This table gives calculated distance to the site's neighbours and change in volume per atom for 12 point defects in crystals that contain tin. The method is SevenNet-0+D3(BJ), and the calculations were done in SevenNet 0.13.0.

| crystal | crystal structure | defect | mean distance to neighbours (Å) | change in volume (%) |
|---|---|---|---|---|
| HfTiSn2S8 | P3m1 | In-doped, cell of 36 atoms | 2.608 | 0.2 |
| Sn3N4 | P31c | O-doped, cell of 28 atoms | 2.111 | 0.5 |
| Si2Ge3SnN8 | Pm | 16.7% Al | 1.883 | 0.4 |
| ZrSn3S8 | R-3m | 12.5% Sb | 2.535 | 8.4 |
| ZrSnS4 | P3m1 | Ga-doped, cell of 24 atoms | 2.495 | −0.9 |
| SnO2 | Cmmm | Ti-doped, −2.4% biaxial strain in the (110) plane, cell of 24 atoms | 1.979 | −0.9 |
| Si3SnO8 | Cmmm | B-doped, cell of 24 atoms | 1.967 | 3.5 |
| HfSn3O8 | C2/m | N-doped, cell of 24 atoms | 2.125 | 1.1 |
| SnS2 | CdI2 type | 25% Al, −2.4% biaxial strain in the (0001) plane | 2.450 | −2.7 |
| Cu2ZnSnSe4 | I-4 | 25% Cd | 2.639 | 5.1 |
| SnBi2Sb2Te7 | P-3m1 | 16.7% Si | 3.015 | −0.9 |
| Sn2Se3S | P2/m | 25% Sb | 2.696 | 0.6 |

At one end of the distance to the site's neighbours column stands SnBi2Sb2Te7 with 16.7% Si with 3.015 Å. At the other end stands Si2Ge3SnN8 with 16.7% Al with 1.883 Å. Knowing the distance to the site's neighbours of a crystal here says little about its change in volume per atom. With 2.535 Å and 2.495 Å, ZrSn3S8 with 12.5% Sb and Ga-doped ZrSnS4 have almost equal distances to the site's neighbours. Their changes in volume per atom, 8.4 % and −0.9 %, are clearly apart. Splitting the table helps here. The 3 crystals that contain oxygen have a mean distance to the site's neighbours of 2.024 Å, the others one of 2.492 Å.